Calculated surface energy and mean nearest-neighbour distance of films with (001) faces

In the table that follows, each of 11 films with (001) faces is listed with its surface energy and mean nearest-neighbour distance, as calculated in SIESTA with PBEsol.

```
crystal,crystal structure,film,surface energy (J/m²),mean nearest-neighbour distance (Å)
Ta2O5(001),C2/c,8.0 Å,1.69,1.8446
RuO2(001),rutile,4.6 Å,2.38,1.8701
Sr2CuO3(001),Immm,6.3 Å,0.76,2.1429
ScN(001),rock salt,13.5 Å,1.46,2.1954
PbF2(001),P4_12_12,10.0 Å,0.38,2.3670
KF(001),rock salt,13.6 Å,0.26,2.6242
Pd(001),fcc,15.5 Å,1.99,2.7269
Pt(001),fcc,11.7 Å,2.52,2.7426
Ti(001),fcc,8.1 Å,1.94,2.7427
CaBr2(001),rutile,8.8 Å,0.37,2.7788
BaSe(001),rock salt,16.4 Å,0.39,3.2361
```

No clear connection between the mean nearest-neighbour distance and the surface energy can be read from these values. Of all the crystals in the table, Pt(001) has the highest surface energy, 2.52 J/m², and KF(001) the lowest, 0.26 J/m².